### Crystals of space group P3m1 that contain antimony compared by bulk modulus and maximum zone-centre phonon frequency without LO shift

The table below lists the bulk modulus and maximum zone-centre phonon frequency without LO shift of 9 crystals of space group P3m1 that contain antimony, calculated with r2SCAN in the unnamed code.

| crystal | bulk modulus (GPa) | max. phonon at Γ, no LO shift (cm⁻¹) |
|---|---|---|
| GaIn2Sb2As | 50.1 | 212.87 |
| Ga3InSb4 | 48.1 | 216.80 |
| InAlSb2 | 49.2 | 307.32 |
| AlGaIn4Sb6 | 46.1 | 308.78 |
| AlGa3In2Sb6 | 48.8 | 316.37 |
| GaAlSb2 | 54.4 | 319.84 |
| GaIn5SbP5 | 63.1 | 343.81 |
| Al6Sb3As2P | 65.3 | 430.64 |
| AlGa5SbP5 | 79.7 | 446.91 |

The bulk modulus and the maximum zone-centre phonon frequency without LO shift move largely in step, and a higher maximum zone-centre phonon frequency without LO shift is found mostly among the crystals whose bulk modulus is higher. Not every pair follows it, however. For GaIn2Sb2As the bulk modulus is 50.1 GPa and for AlGaIn4Sb6 it is 46.1 GPa, so GaIn2Sb2As has the higher bulk modulus, but its maximum zone-centre phonon frequency without LO shift of 212.87 cm⁻¹ is lower than the 308.78 cm⁻¹ found for AlGaIn4Sb6.